The following table holds the ionisation energy, band gap and electron affinity of 10 films with (110) faces. The values come from calculations in GPAW with PBE0@PBE. Before these calculations, all structures had been relaxed with PBE.

```
crystal	crystal structure	film	ionisation energy (eV)	band gap (eV)	electron affinity (eV)
NaCl(110)	rock salt	14.1 Å	7.70	6.35	1.34
SiO2(110)	I-42d	8.9 Å	9.97	6.27	3.70
Rb2BrCl(110)	P4/mmm	8.7 Å	6.68	5.70	0.98
BN(110)	zinc blende	12.8 Å	7.97	4.67	3.30
CaO(110)	rock salt	13.7 Å	5.30	4.35	0.95
Na2HgO2(110)	I4/mmm	7.4 Å	6.51	4.25	2.26
SiSe2(110)	I-42d	12.1 Å	7.26	3.70	3.55
CdTe(110)	zinc blende	4.7 Å	6.25	3.36	2.89
LiZnP(110)	half-Heusler	10.2 Å	5.04	2.64	2.40
AlB2P3(110)	Cmc2_1	10.3 Å	5.90	2.39	3.51
```

In most cases, a higher ionisation energy goes with a larger band gap. Compared with CaO(110), SiSe2(110) has a higher ionisation energy (7.26 eV against 5.30 eV) but a band gap that is smaller (3.70 eV against 4.35 eV). This pair runs against the tendency. NaCl(110) shows the largest band gap in the table, 6.35 eV. The smallest band gap, 2.39 eV, belongs to AlB2P3(110).